Table of films that contain gallium with their computed ionisation energy and minimum direct gap

What you see in the table are the ionisation energy and minimum direct gap of 11 films that contain gallium, calculated with LDA using GPAW. The crystal structures were relaxed beforehand with PBE, and these calculations start from those structures.

| crystal | crystal structure | film | ionisation energy (eV) | minimum direct gap (eV) |
|---|---|---|---|---|
| AlGa4P5(010) | Imm2 | 9.7 Å | 5.588 | 1.5 |
| AlGaSbP(11-20) | R3m | 6.2 Å | 5.250 | 0.2 |
| Ga4As3P(010) | Cm | 10.1 Å | 5.152 | 0.9 |
| Al2GaAs2P(100) | Imm2 | 8.0 Å | 5.464 | 1.5 |
| GaInN2(010) | Pmc2_1 | 5.9 Å | 5.517 | 1.0 |
| Al4GaAsP4(010) | Cm | 7.9 Å | 5.771 | 1.5 |
| GaInAsP(11-20) | R3m | 8.3 Å | 5.263 | 1.2 |
| Al2Ga3As3P2(100) | Imm2 | 6.0 Å | 5.443 | 0.7 |
| AlGa2As3(010) | Imm2 | 12.2 Å | 5.303 | 1.1 |
| NbGaO4(100) | Cmmm | 13.1 Å | 7.636 | 1.4 |
| GaInSbP(11-20) | R3m | 6.4 Å | 5.015 | 0.3 |

Roughly speaking, the crystals that have the higher ionisation energy are also the ones with the larger minimum direct gap, though there are exceptions. GaInN2(010) and GaInAsP(11-20) go against the trend. GaInN2(010) has the higher ionisation energy of the two (5.517 eV versus 5.263 eV), but its minimum direct gap of 1.0 eV is smaller than the 1.2 eV we get for GaInAsP(11-20). Comparing NbGaO4(100) with AlGa4P5(010) likewise goes against the trend. With 7.636 eV, NbGaO4(100) has a higher ionisation energy than AlGa4P5(010) at 5.588 eV, but NbGaO4(100) ends up with a minimum direct gap of 1.4 eV, which is smaller than the 1.5 eV we get for AlGa4P5(010). Al2GaAs2P(100) and Al2Ga3As3P2(100) have nearly the same ionisation energy, 5.464 eV and 5.443 eV, but their minimum direct gap differs clearly: 1.5 eV against 0.7 eV.